Calculated density of states near the Fermi level, formation energy, density and lattice parameter a of crystals of space group P-6m2 that contain tin

The calculations cover 10 crystals of space group P-6m2 that contain tin. They were run with AM05 in VASP. The table collects the resulting density of states near the Fermi level, formation energy, density and lattice parameter a.

| crystal | DOS within 0.2 eV of the Fermi level (states/eV per atom) | formation energy (eV/atom) | density (g/cm³) | a (Å) |
|---|---|---|---|---|
| Ni3CuSn2 | 0.438 | -0.134 | 9.6 | 4.25 |
| Pt4GeSn | 0.537 | -0.285 | 16.9 | 4.44 |
| CaLiSn | 0.406 | -0.552 | 3.7 | 4.89 |
| Ni3Cu3Sn2 | 0.538 | -0.138 | 9.6 | 5.34 |
| Cu3Pd3Sn2 | 0.407 | -0.300 | 10.4 | 5.61 |
| Ti3Mn3Sn2 | 1.103 | -0.095 | 7.4 | 5.68 |
| Ta3Mn3Sn2 | 0.848 | 0.119 | 12.2 | 5.71 |
| Cu3Ag3Sn2 | 0.262 | 0.033 | 9.7 | 5.77 |
| Zr3Mn3Sn2 | 0.978 | -0.004 | 7.6 | 5.97 |
| Sc3Mn3Sn2 | 0.790 | -0.069 | 6.2 | 6.01 |

- Crystals with a higher formation energy mostly have a larger lattice parameter a as well. This is a tendency, not a strict rule.
- An exception appears with Ni3CuSn2 and Cu3Pd3Sn2. Of the two, Ni3CuSn2 has the higher formation energy: -0.134 eV/atom versus -0.300 eV/atom. Its lattice parameter a, however, is smaller: 4.25 Å versus 5.61 Å.
- We see the same break with Ta3Mn3Sn2 and Sc3Mn3Sn2. For Ta3Mn3Sn2, the formation energy is 0.119 eV/atom. For Sc3Mn3Sn2, it is -0.069 eV/atom. So Ta3Mn3Sn2 has the higher formation energy of the two. Still, its lattice parameter a is smaller: 5.71 Å for Ta3Mn3Sn2 and 6.01 Å for Sc3Mn3Sn2.
- Among the crystals that contain manganese, 4 in all, the mean lattice parameter a is 5.84 Å. Among the remaining ones it is 5.05 Å.